The table below lists the maximum shift of a host atom, defect formation energy and outward shift of the neighbours of 10 point defects in crystals that contain indium, calculated with PBEsol in VASP.

```
crystal     crystal structure                                            defect  max. shift of a host atom (Å)  defect formation energy (eV)  mean outward shift of neighbours (Å)
InAg3                   P-3m1               Ag-on-In antisite, cell of 36 atoms                          0.052                         −0.15                                 −0.03
ScZnInO4                  R3m               Zn-on-Sc antisite, cell of 28 atoms                          0.069                          6.34                                  0.00
YSc2InN4                I-4m2               Sc-on-In antisite, cell of 32 atoms                          0.073                         −4.49                                 −0.07
Al2GaInN4                 I-4               In-on-Ga antisite, cell of 32 atoms                          0.146                          1.37                                  0.14
GaIn4As2P3                R3m  P-on-In antisite (site 1 of 4), cell of 30 atoms                          0.148                          1.77                                 −0.11
GaInSbAs                  R3m               Ga-on-Sb antisite, cell of 28 atoms                          0.176                          1.32                                 −0.17
AlInPt           half-Heusler                      Pt vacancy, cell of 23 atoms                          0.311                          2.19                                 −0.06
AlIn4P5                   R3m         P vacancy (site 2 of 5), cell of 29 atoms                          0.330                          2.43                                 −0.30
In4As3P                   R3m                       P vacancy, cell of 31 atoms                          0.600                          2.21                                 −0.15
AlIn6As5P2                 Cm        As vacancy (site 4 of 5), cell of 27 atoms                          0.730                          2.32                                 −0.31
```

In general, the outward shift of the neighbours tends to be smaller where the maximum shift of a host atom is larger, though not in every case. Not every pair follows the pattern. For the In-on-Ga antisite in Al2GaInN4 and the Ag-on-In antisite in InAg3, the maximum shifts of a host atom are 0.146 Å and 0.052 Å, so the In-on-Ga antisite in Al2GaInN4 has the larger maximum shift of a host atom, yet the outward shifts of the neighbours are 0.14 Å and −0.03 Å, and the outward shift of the neighbours of the In-on-Ga antisite in Al2GaInN4 is the larger one.

These are neutral defects, and the energies assume that atoms are exchanged with the pure elements.